We calculated the band gap and mean nearest-neighbour distance of 9 single layers that contain sulfur with r2SCAN, using VASP 6.6.1, and list them in the table.

```
crystal        band gap (eV)  mean nearest-neighbour distance (Å)
ScGeBiS4                1.48                                 2.65
CrPS4                   1.47                                 2.10
Sc2Sb2Te5S              1.07                                 2.77
Zr3TeSeS4               1.04                                 2.62
Sn3Te2Se3S              0.26                                 2.73
Hf2Sn2Te3Se4S           0.00                                 2.69
TaS2                    0.00                                 2.47
Nb3WTe6S2               0.00                                 2.59
TiSnSe2S2               0.00                                 2.54
```

A mean band gap of 0.09 eV belongs to the 3 crystals that contain tin, and one of 0.84 eV to all the others. For these crystals, there is no evident connection between the mean nearest-neighbour distance and the band gap.